Below are 8 crystals of space group P-4m2. Their formation energy and mean nearest-neighbour distance come from optB88-vdW calculations run in VASP.

| crystal | formation energy (eV/atom) | mean nearest-neighbour distance (Å) |
|---|---|---|
| Zr2AlSb3 | -0.578 | 2.9288 |
| Zr2GaSb3 | -0.574 | 2.9327 |
| Zr2CuSb3 | -0.471 | 2.9050 |
| SiGe3 | 0.024 | 2.4594 |
| ScInSnC2 | 0.705 | 2.4297 |
| SiPbC2 | 0.716 | 2.0248 |
| GePbC2 | 0.987 | 2.0979 |
| SnPbC2 | 1.074 | 2.2362 |

The mean nearest-neighbour distance ranges from 2.0248 Å for SiPbC2 up to 2.9327 Å for Zr2GaSb3. On the whole, the mean nearest-neighbour distance falls as the formation energy rises: where the formation energy is higher, the mean nearest-neighbour distance tends to be smaller.

Compare SnPbC2 and SiPbC2: the formation energy is 1.074 eV/atom for SnPbC2 and 0.716 eV/atom for SiPbC2, while the mean nearest-neighbour distance is 2.2362 Å and 2.0248 Å. So here the higher formation energy goes with the larger mean nearest-neighbour distance. Replacing one element by the next heavier one of its group raises the mean nearest-neighbour distance each time: SiPbC2 2.0248 Å, GePbC2 2.0979 Å, SnPbC2 2.2362 Å.